Calculated values of minimum direct gaps for 9 crystals that contain caesium follow. Method: HSE06. Program: VASP 6.6.1. The crystal structures were relaxed beforehand with PBEsol. The mean atomic mass requires no calculation beyond the formula.

```
crystal               mean atomic mass (u)  minimum direct gap (eV)
Cs4LiV2AgO8 (Cm)                        55                     4.74
CsRbGe2Cl6 (Pm)                         58                     4.67
Cs4TiSe4 (P-43m)                        99                     3.20
CsYO2 (P6_3/mmc)                        63                     4.53
Cs2NaScF6 (Fm-3m)                       45                     9.49
Cs2SnBr4Cl2 (I4/mmm)                    86                     2.58
Cs2SnI5Br (I4mm)                       122                     0.86
CsSnI2Cl (Pmmm)                        108                     2.31
CsF (rock salt)                         76                     7.53
```

A larger minimum direct gap mostly goes with a lower mean atomic mass in this table. CsF runs against this: its minimum direct gap is larger than that of CsRbGe2Cl6 (7.53 eV against 4.67 eV), yet its mean atomic mass is higher (76 u against 58 u). Cs2NaScF6 has the largest minimum direct gap in the table (9.49 eV), and Cs2SnI5Br has the smallest minimum direct gap (0.86 eV).